# Notes on crystals that contain lanthanum: Fermi velocity, mean nearest-neighbour distance, density and formation energy

This table gives the Fermi velocity, mean nearest-neighbour distance, density and formation energy of 7 crystals that contain lanthanum. The values are results of calculations with PBE in VASP.

```
crystal           mean Fermi velocity (×10⁵ m/s)  mean nearest-neighbour distance (Å)  density (g/cm³)  formation energy (eV/atom)
LaMg (CsCl type)                            3.43                               3.4341              4.3                       -0.12
CaLa2Hf (P-3m1)                             2.64                               3.4178              6.2                        0.21
LaSe (rock salt)                            6.52                               3.0518              6.4                       -2.00
La2GaCu (P4/mmm)                            3.11                               3.2096              6.6                       -0.35
La2ZnAg (P4/mmm)                            3.02                               3.2704              6.8                       -0.30
LaHgTe2 (R-3m)                              3.30                               3.2639              6.9                       -0.86
LaNiAg (P-6m2)                              3.51                               2.8015              7.5                       -0.23
```

The density reaches its maximum for LaNiAg and its minimum for LaMg. The two values are 7.5 g/cm³ and 4.3 g/cm³. On the whole, the mean nearest-neighbour distance is smaller where the density is higher. This is a tendency, not a law. Compare La2ZnAg and LaSe. The density of La2ZnAg is higher, at 6.8 g/cm³ against 6.4 g/cm³. Yet its mean nearest-neighbour distance is larger: 3.2704 Å against 3.0518 Å.